Volume per atom, band gap and effective electron mass of crystals of space group P-4m2 that contain arsenic

The data set covers 11 crystals of space group P-4m2 that contain arsenic. For each of them it gives the volume per atom, band gap and effective electron mass, calculated with PBEsol using Quantum ESPRESSO 7.5. As with any set of calculations of this kind, it remains open whether every crystal can be made. Some are known only on paper.

| crystal | volume per atom (Å³) | band gap (eV) | electron mass (mₑ) |
|---|---|---|---|
| GaInAsP | 23.943 | 0.3 | 0.03 |
| In6AsP5 | 25.793 | 0.4 | 0.03 |
| AlGa2InAs4 | 24.028 | 0.4 | 0.03 |
| Nb2Fe2SbAs | 16.009 | 0.4 | 0.29 |
| Al2Ga2Sb3As | 27.293 | 0.5 | 0.15 |
| Al2SbAs | 25.898 | 0.6 | 0.13 |
| Al4Sb3As | 27.495 | 0.8 | 0.16 |
| Ga2AsP | 21.333 | 1.0 | 0.07 |
| Al4As3P | 22.207 | 1.2 | 0.30 |
| Al4AsP3 | 21.021 | 1.3 | 0.30 |
| Al6AsP5 | 20.822 | 1.3 | 0.31 |

For the crystals that contain indium, 3 in number, the mean band gap is 0.4 eV. The rest come to 0.9 eV. Sorting by effective electron mass brings out a trend: the band gap is mostly larger where the effective electron mass is larger, even if not in every case. Against this tendency, Nb2Fe2SbAs has a larger effective electron mass than Ga2AsP (0.29 mₑ against 0.07 mₑ) but a smaller band gap (0.4 eV against 1.0 eV).